Calculations with PBE in the unnamed plane-wave code gave the volume per atom and density of the 9 crystals of space group P-3m1 listed here. The mean atomic mass was not a result of the calculations. It followed directly from the formula. Volumes from PBE are usually slightly larger than measured ones, which makes the densities slightly too low.

```
crystal      volume per atom (Å³)  mean atomic mass (u)  density (g/cm³)
In2Au3                     22.001                   164           12.386
Pr2O3                      15.290                    66            7.164
Cu3IBr2                    21.091                    80            6.264
CaCd2Sb2                   29.494                   102            5.725
MgHfCu2O4                  13.300                    49            6.147
Ti2NbN3                     9.992                    38            6.389
Rb2ReF6                    17.947                    52            4.844
Ni6Cu2PdSn3                13.719                    78            9.499
LuScAl2O6                  11.094                    37            5.536
```

The calculated volume per atom was largest for CaCd2Sb2 (29.494 Å³) and smallest for Ti2NbN3 (9.992 Å³). Crystals with a higher mean atomic mass mostly had a larger volume per atom as well. Ni6Cu2PdSn3 was an exception when compared with Rb2ReF6. Its mean atomic mass was higher, 78 u against 52 u, and yet its volume per atom was smaller, 13.719 Å³ against 17.947 Å³. The 3 crystals that contain oxygen had a mean volume per atom of 13.228 Å³, the others one of 19.041 Å³.